Minimum direct gaps of crystals of space group Cmcm

The table lists the minimum direct gaps of 12 crystals of space group Cmcm, calculated with SCAN in VASP. Structures had been relaxed with r2SCAN before these calculations. The mean atomic mass is not calculated but follows from the formula.

<table>
<tr><th>crystal</th><th>mean atomic mass (u)</th><th>minimum direct gap (eV)</th></tr>
<tr><td>MgSO4</td><td>20.06</td><td>6.636</td></tr>
<tr><td>Al2SiO5</td><td>20.26</td><td>6.516</td></tr>
<tr><td>CaSO4</td><td>22.69</td><td>7.326</td></tr>
<tr><td>MgTi2O5</td><td>25.00</td><td>3.312</td></tr>
<tr><td>K2SeOF4</td><td>31.14</td><td>5.585</td></tr>
<tr><td>K2TeOF4</td><td>37.22</td><td>5.377</td></tr>
<tr><td>K2WOF4</td><td>44.25</td><td>1.238</td></tr>
<tr><td>BiPO4</td><td>50.66</td><td>4.422</td></tr>
<tr><td>BiPSe4</td><td>92.64</td><td>0.643</td></tr>
<tr><td>VBiSe4</td><td>95.97</td><td>0.723</td></tr>
<tr><td>CsCu2I3</td><td>106.78</td><td>2.534</td></tr>
<tr><td>BiSbSe4</td><td>107.77</td><td>0.494</td></tr>
</table>

The minimum direct gap is largest for CaSO4 and smallest for BiSbSe4, at 7.326 eV and 0.494 eV. Where the mean atomic mass is higher, the minimum direct gap is mostly smaller. The tendency fails for K2TeOF4 compared with MgTi2O5: mean atomic mass 37.22 u against 25.00 u, yet minimum direct gap 5.377 eV against 3.312 eV, so its minimum direct gap is larger despite its higher mean atomic mass. Crystals that contain oxygen (8 in the table) average 5.051 eV in minimum direct gap, the remaining ones 1.099 eV.

These calculations say nothing about whether every crystal listed can be made. Some of them exist only on paper.